The table collects calculated minimum direct gaps for 8 crystals of two elements. The method was PBE0, and the program VASP. All structures had first been relaxed with PBE, and the calculations were then done on them. Note the difference in kind: the mean atomic mass comes from the formula, not from the calculations.

```
crystal            minimum direct gap (eV)  mean atomic mass (u)
AgP2 (P2_1/c)                          2.0                    57
SnO2 (P6_222)                          4.4                    50
MgO (zinc blende)                      5.8                    20
HgTe (P3_221)                          1.9                   164
GaSb (wurtzite)                        1.1                    96
InF3 (ReO3 type)                       7.2                    43
AlN (zinc blende)                      6.0                    20
YN (rock salt)                         2.3                    51
```

By and large, the minimum direct gap falls as the mean atomic mass rises in this table, so that a higher mean atomic mass usually means a smaller minimum direct gap. The tendency has exceptions. One is InF3, which has a higher mean atomic mass than MgO (43 u against 20 u) but a minimum direct gap of 7.2 eV, larger than the 5.8 eV of MgO. Looking down the column for minimum direct gap, we find the largest value for InF3 (7.2 eV) and the smallest for GaSb (1.1 eV).